**Crystals that contain calcium: calculated static permittivity, Debye temperature and electronic permittivity**

I ran PBE calculations in the unnamed code for 6 crystals that contain calcium, and the table gives the static permittivity, Debye temperature and electronic permittivity that came out of them.

```
crystal	structure	static relative permittivity	elastic Debye temperature (K)	electronic relative permittivity
BaCaNCl	R3m	20.1	277	5.1
Ca3PbF8	P4/mmm	12.1	364	2.5
BaSrCa2N2Cl2	R3m	18.1	319	4.9
SrCa2F6	I4/mmm	8.8	423	2.3
CaClF	P4/nmm	12.4	351	3.0
BaCa3Cl4F4	I4mm	19.5	258	3.0
```

Crystals with a higher Debye temperature mostly have a lower static permittivity. Compare BaCaNCl with BaCa3Cl4F4. Although BaCaNCl has the higher Debye temperature, 277 K against 258 K, its static permittivity of 20.1 is higher than that of BaCa3Cl4F4, 19.5.

The highest Debye temperature in the table belongs to SrCa2F6, at 423 K, and the lowest to BaCa3Cl4F4, at 258 K. Of the crystals in the table, 3 contain barium. Their mean Debye temperature is 285 K, while the others average 379 K.